### Films that contain titanium and their calculated mean nearest-neighbour distance, density of states near the Fermi level and work function

This table gathers calculated values of the mean nearest-neighbour distance, density of states near the Fermi level and work function for 17 films that contain titanium. All of them come from PBEsol calculations run in SIESTA.

| crystal | crystal structure | film | mean nearest-neighbour distance (Å) | DOS within 0.2 eV of the Fermi level (states/eV per atom) | work function (eV) |
|---|---|---|---|---|---|
| Ti2InN3(10-10) | P-3m1 | 10.6 Å | 1.9923 | 0.293 | 3.598 |
| TiWN2(10-10) | P-3m1 | 9.9 Å | 2.0419 | 0.361 | 3.741 |
| TiNbO4(100) | Cmmm | 6.6 Å | 1.9016 | 0.444 | 4.683 |
| TiVSi4(010) | Amm2 | 7.0 Å | 2.4523 | 0.522 | 4.338 |
| TiPtSi2(100) | Pmn2_1 | 4.0 Å | 2.4553 | 0.552 | 4.552 |
| TiVCN(110) | P4/mmm | 10.4 Å | 2.0244 | 0.559 | 3.644 |
| TiNiSi2(001) | Pmmn | 9.7 Å | 2.3553 | 0.659 | 3.455 |
| TiTaSi4(001) | – | 9 Å, Ta at the surface | 2.5416 | 0.666 | 4.043 |
| TiGaSb(100) | Fdd2 | 3.9 Å | 2.6246 | 0.672 | 4.369 |
| HfTiRu2(110) | – | 9 Å, Ti at the surface | 2.6023 | 0.729 | 4.127 |
| TiBeB(11-20) | P-6m2 | 6.6 Å | 2.0045 | 0.796 | 4.229 |
| TiCu(101) | P4/nmm | 8.3 Å | 2.5366 | 1.000 | 3.953 |
| Zr2TiNi3(010) | – | 15 Å, Ti at the surface | 2.5527 | 1.002 | 3.587 |
| TiCuSb(11-20) | P6_3/mmc | 9.0 Å | 2.6550 | 1.073 | 4.099 |
| Ti3Al2Ga(001) | – | 14 Å, Al at the surface | 2.7504 | 1.086 | 4.195 |
| TiNbCu2(110) | P4mm | 6.6 Å | 2.5331 | 1.101 | 4.088 |
| ZrTiNi2(010) | – | 10 Å, Ti at the surface | 2.4929 | 1.224 | 3.413 |

Comparing the columns shows that a higher density of states near the Fermi level mostly accompanies a larger mean nearest-neighbour distance, even if the pattern has exceptions. Not every pair fits the tendency. The mean nearest-neighbour distance of TiGaSb(100) (2.6246 Å) is larger than that of ZrTiNi2(010) (2.4929 Å), but the density of states near the Fermi level of TiGaSb(100), 0.672 states/eV per atom, is lower than the 1.224 states/eV per atom found for ZrTiNi2(010). The comparison of TiPtSi2(100) with TiBeB(11-20) gives another exception. Although the mean nearest-neighbour distance of TiPtSi2(100) is larger at 2.4553 Å, against 2.0045 Å for TiBeB(11-20), its density of states near the Fermi level of 0.552 states/eV per atom is lower than the 0.796 states/eV per atom found for TiBeB(11-20).